Calculated Fermi velocity, mean nearest-neighbour distance and net spin moment per atom of crystals of three elements

For 16 crystals of three elements, the Fermi velocity, mean nearest-neighbour distance and net spin moment per atom were calculated with PBEsol using Quantum ESPRESSO, and the results are collected in the following table.

```
crystal	structure	mean Fermi velocity (×10⁵ m/s)	mean nearest-neighbour distance (Å)	net moment per atom (μB)
FeNi2Pt	Pmmm	2.677	2.50	1.107
Nb2CrFe	P4/mmm	3.005	2.63	0.100
Co2RhIr	P3m1	3.521	2.49	0.874
Mn2CoSi	F-43m	1.426	2.40	0.750
CoCuPt2	R3m	4.184	2.55	0.563
GaFe2Au	P4/mmm	2.853	2.60	1.231
MnNi2Sb	Heusler	4.553	2.58	0.971
FeCo2Ni	Pmm2	2.727	2.45	1.587
VMoN2	P3m1	2.344	2.09	0.014
CuRu2Sn	Heusler	3.139	2.66	0.208
FeCoNi	I4mm	2.718	2.45	1.622
FeCoPd2	P2/m	3.210	2.62	1.353
FeNiO2	P4/mmm	2.059	2.08	1.393
Fe2CoNi	Cmmm	3.025	2.47	1.830
NiMoSi	half-Heusler	2.074	2.40	0.457
MnFeCo2	Imm2	3.077	2.42	2.231
```

- The Fermi velocity ranges from 1.426 ×10⁵ m/s for Mn2CoSi to 4.553 ×10⁵ m/s for MnNi2Sb.
- In these crystals, a larger mean nearest-neighbour distance generally goes along with a higher Fermi velocity.
- The trend does not hold for every pair. For FeNi2Pt the mean nearest-neighbour distance is 2.50 Å, larger than the 2.42 Å of MnFeCo2, but the Fermi velocity of FeNi2Pt is 2.677 ×10⁵ m/s, which is lower than the 3.077 ×10⁵ m/s found for MnFeCo2.
- Although the mean nearest-neighbour distance of GaFe2Au (2.60 Å) is close to that of MnNi2Sb (2.58 Å), the Fermi velocity is 2.853 ×10⁵ m/s for the one and 4.553 ×10⁵ m/s for the other.